## Crystals with the rock-salt structure: band gaps

For 9 crystals with the rock-salt structure, the band gaps were calculated with LDA, using PySCF. The results are gathered in the table below. The crystal structures were relaxed beforehand with PBEsol, a different method from the one used for these values. The mean atomic mass follows from the formula alone, so it is not among the calculated results.

| crystal | band gap (eV) | mean atomic mass (u) |
|---|---|---|
| MgS | 2.5 | 28.2 |
| CaS | 2.2 | 36.1 |
| SrO | 3.2 | 51.8 |
| KBr | 4.3 | 59.5 |
| SrS | 2.6 | 59.8 |
| GeSe | 0.0 | 75.8 |
| LaP | 0.0 | 84.9 |
| CeP | 0.0 | 85.5 |
| PdSe | 0.0 | 92.7 |

If we compare the mean atomic mass with the band gap, we see a general tendency for a higher mean atomic mass to come with a smaller band gap. KBr and MgS are one example that goes against this tendency. KBr has the higher mean atomic mass (59.5 u against 28.2 u), but its band gap is larger: 4.3 eV against 2.5 eV.